### Calculated longitudinal speed of sound and volume per atom of crystals that contain lead

The table lists longitudinal speed of sound and volume per atom for 6 crystals that contain lead, calculated with PBE in VASP.

\begin{tabular}{lrrr}
\hline
crystal & structure & longitudinal speed of sound (km/s) & volume per atom (Å³) \\
\hline
Ba2TiPbO6 & P4mm & 5.3 & 15.032 \\
Ba2TiPbO6 & Amm2 & 5.0 & 15.130 \\
CaPbF4 & P4/mmm & 4.4 & 15.942 \\
SnPbSe2 & R-3m & 3.5 & 28.934 \\
Mg2Pb & antifluorite & 3.4 & 27.555 \\
Ge2SnPb & P-4m2 & 3.3 & 31.696 \\
\hline
\end{tabular}

Of all entries, Ge2SnPb reaches the largest volume per atom, 31.696 Å³, while Ba2TiPbO6 (P4mm) has the smallest volume per atom, 15.032 Å³. In this table, a higher longitudinal speed of sound usually comes with a smaller volume per atom. Not every pair fits. Although the longitudinal speed of sound of SnPbSe2 is higher than that of Mg2Pb (3.5 km/s, 3.4 km/s), its volume per atom, 28.934 Å³, is larger than the 27.555 Å³ of Mg2Pb.

Densities calculated with PBE tend to be slightly too low, because the volumes are usually slightly too large.